## Computed band gaps of crystals of four elements

The table gives band gaps of 9 crystals of four elements. These are calculated values, obtained with PBE0 in VASP. Before these calculations, the structures were relaxed with rVV10. Note on the mass column: it is taken from the formula and was not calculated.

| crystal | mean atomic mass (u) | band gap (eV) |
|---|---|---|
| MgGe2SnO4 (Amm2) | 44.03 | 2.813 |
| In3GeSbSe7 (P3m1) | 90.97 | 1.158 |
| Ge2Sn2TeS5 (P2_1) | 67.06 | 2.614 |
| GeSnBi4S8 (C2/m) | 91.70 | 1.657 |
| ScGe2SbSe5 (P3m1) | 78.54 | 1.558 |
| MgGeSn2O4 (Pm) | 49.79 | 2.526 |
| YPbPI2 (P-6m2) | 116.18 | 1.738 |
| YPbSbI2 (P-6m2) | 134.33 | 1.616 |
| ScGe2SbS5 (P3m1) | 52.48 | 1.801 |

MgGe2SnO4 has the largest band gap in the table, at 2.813 eV. In3GeSbSe7 has the smallest, at 1.158 eV. The trend is negative. Crystals whose mean atomic mass is higher usually show a smaller band gap.

An exception: YPbPI2 has a higher mean atomic mass than ScGe2SbSe5 (116.18 u, 78.54 u), but a larger band gap (1.738 eV, 1.558 eV). The 4 crystals that contain tin have a mean band gap of 2.402 eV. The others average 1.574 eV. These calculations do not show whether all of these crystals can be made. Some exist only on paper.